# Calculated work function, density of states near the Fermi level and surface energy of films with (110) faces

We look at 9 films with (110) faces in this table. The columns hold the work function, density of states near the Fermi level and surface energy. Every value was calculated with SIESTA using optB88-vdW.

```
crystal	crystal structure	film	work function (eV)	DOS within 0.2 eV of the Fermi level (states/eV per atom)	surface energy (J/m²)
TiMoSi2(110)	P2_1/m	9.2 Å	3.668	0.62	2.09
YSb(110)	rock salt	13.0 Å	3.837	0.26	1.23
Ni3Sn4(110)	C2/m	7.6 Å	4.407	0.70	1.23
CdAg2(110)	Immm	9.8 Å	4.463	0.34	0.92
ZnCu(110)	CsCl type	10.3 Å	4.468	0.34	1.65
CoNiCu(110)	Imm2	10.1 Å	5.063	1.18	2.15
IrTe2(110)	C2/m	9.3 Å	5.103	0.57	1.12
NiPtRu2(110)	Pmmm	4.3 Å	5.361	1.70	2.18
RhO2(110)	rutile	12.7 Å	6.844	0.79	1.55
```

A rough rule holds in this set. A higher density of states near the Fermi level tends to come with a higher surface energy. Treat it as a tendency only. Here is a case that breaks the rule. Ni3Sn4(110) has a density of states near the Fermi level of 0.70 states/eV per atom, ZnCu(110) one of 0.34 states/eV per atom. So the density of states near the Fermi level is higher for Ni3Sn4(110). Its surface energy is 1.23 J/m², though, and that is lower than 1.65 J/m² for ZnCu(110). In this table, 3 crystals contain nickel. Their mean surface energy is 1.85 J/m². The remaining crystals average 1.43 J/m². Start with the extremes. NiPtRu2(110) has the highest surface energy in the table, at 2.18 J/m². CdAg2(110) has the lowest, at 0.92 J/m².